## Calculated refractive index at 589 nm, onset of strong absorption and extinction coefficient at 193 nm of crystals of three elements

We calculated the refractive index at 589 nm, onset of strong absorption and extinction coefficient at 193 nm of 8 crystals of three elements with r2SCAN (shifted to the B3LYP gap), using VASP, and collected the results in this table. No calculation is needed for the mean atomic mass, since the formula fixes it.

| crystal | structure | refractive index at 589 nm | onset of absorption above 10 per μm (eV) | mean atomic mass (u) | extinction coefficient at 193 nm |
|---|---|---|---|---|---|
| MgSiO3 | R-3 | 1.65 | 9.121 | 20 | 0.000 |
| CuBS2 | I-42d | 2.69 | 4.466 | 35 | 1.926 |
| TiSnF6 | Fm-3m | 1.61 | 5.788 | 35 | 1.177 |
| CuBSe2 | I-42d | 2.88 | 3.882 | 58 | 1.735 |
| CuInS2 | P-4m2 | 2.65 | 2.741 | 61 | 1.521 |
| ZnSnP2 | I-42d | 3.50 | 2.769 | 62 | 2.874 |
| TiSnBr6 | Fm-3m | 2.56 | 2.975 | 81 | 0.918 |
| CsPbI3 | Cmcm | 2.21 | 3.708 | 144 | 1.079 |

MgSiO3 comes out on top for onset of strong absorption with 9.121 eV, while CuInS2 sits at the bottom with 2.741 eV. The onset of strong absorption and the mean atomic mass mostly move in opposite directions, so a higher onset of strong absorption usually means a lower mean atomic mass. Compare CsPbI3 with CuInS2. Although the onset of strong absorption of CsPbI3 is higher (3.708 eV against 2.741 eV), its mean atomic mass is higher, at 144 u against 61 u.